For 13 crystals of two elements, I calculated the density and volume per atom with HSE06 in the unnamed code, and the results are in the table below. Keep in mind that the mean atomic mass comes from the formula, not from the calculations.

```
crystal    structure  mean atomic mass (u)  density (g/cm³)  volume per atom (Å³)
Si3P4         P6_3/m                  29.7             2.31                21.355
GeO2           I-42d                  34.9             3.50                16.560
SiGe          P6_3mc                  50.4             3.91                21.363
SrO2          I4/mmm                  39.9             4.74                13.975
MoP2            Pa-3                  52.6             4.86                17.966
GeSn     zinc blende                  95.7             5.52                28.774
WO3             Pbcn                  58.0             6.98                13.790
In2O3           R-3c                  55.5             7.27                12.683
HgTe     zinc blende                 164.1             7.71                35.355
Mn2B          I4/mcm                  40.2             8.00                 8.346
Ag8Sn         I4/mmm                 109.1             9.89                18.317
HfPb2           Cmcm                 197.6            13.15                24.951
TaIr5           C2/m                 190.3            21.78                14.511
```

Broadly speaking, a crystal with a higher density also has a higher mean atomic mass, but the pattern is not strict. Compare Mn2B with GeSn. The density of Mn2B is higher (8.00 g/cm³ against 5.52 g/cm³), and still its mean atomic mass of 40.2 u is lower than that of GeSn, which is 95.7 u.

Volume per atom explains it: 28.774 Å³ for GeSn against 8.346 Å³ for Mn2B. Dividing the heavier mean mass of GeSn by that larger volume still leaves it with the lower density. Looking at density, TaIr5 comes out highest at 21.78 g/cm³ and Si3P4 lowest at 2.31 g/cm³.